Using revPBE as implemented in PySCF, the densities of states near the Fermi level were calculated for 10 crystals of two elements. The results are shown below. The crystal structures used here had been relaxed beforehand with r2SCAN. The mean atomic mass is not a result of the calculations. It follows directly from the chemical formula.

```
crystal	structure	mean atomic mass (u)	DOS within 0.2 eV of the Fermi level (states/eV per atom)
MoSi2	I4/mmm	50.7	0.08
WSi2	I4/mmm	80.0	0.08
SiC	Pmm2	20.0	0.15
CdTe	rock salt	120.0	0.42
FeO	rock salt	35.9	0.64
V2H	C222	34.3	0.67
NbRh	NiAs type	97.9	0.78
NbPt	NiAs type	144.0	0.99
V2Cl	C222	45.8	1.01
Nb3Al	Pm-3n	76.4	1.58
```

Of the crystals in the table, 3 contain silicon. Their mean density of states near the Fermi level is 0.10 states/eV per atom, compared with 0.87 states/eV per atom for all the others. Comparing the density of states near the Fermi level and the mean atomic mass column, we find no clear trend between them.